Calculations with r2SCAN in GPAW provided the Debye temperature, Poisson's ratio and longitudinal speed of sound of 10 crystals that contain tellurium, which are listed in the table below.

| crystal | elastic Debye temperature (K) | Poisson's ratio | longitudinal speed of sound (km/s) |
|---|---|---|---|
| PdTe (NiAs type) | 175 | 0.416 | 3.8 |
| Hg2TeSe (R3m) | 135 | 0.368 | 2.8 |
| Cd2HgTe2S (P3m1) | 161 | 0.355 | 3.2 |
| Cd2TeSe (Pmn2_1) | 173 | 0.347 | 3.4 |
| LiGaHg2Te4 (I-4) | 157 | 0.317 | 2.9 |
| ZnCdTe2 (P-4m2) | 193 | 0.314 | 3.5 |
| Zn4TeSe3 (P-43m) | 268 | 0.293 | 4.3 |
| Rh3Pb2Te2 (R-3m) | 229 | 0.287 | 3.5 |
| Zn3Te2Se (I-4m2) | 246 | 0.286 | 4.0 |
| TaNbTe8 (P422) | 195 | 0.240 | 3.1 |

The highest Debye temperature in the table belongs to Zn4TeSe3 (268 K), the lowest to Hg2TeSe (135 K). The Debye temperature and the longitudinal speed of sound tend to rise together: where the Debye temperature is higher, the longitudinal speed of sound is mostly higher too. The comparison of TaNbTe8 with PdTe departs from the trend: the Debye temperature is 195 K for TaNbTe8 and 175 K for PdTe, but the longitudinal speed of sound is 3.1 km/s and 3.8 km/s, so TaNbTe8 has the lower value.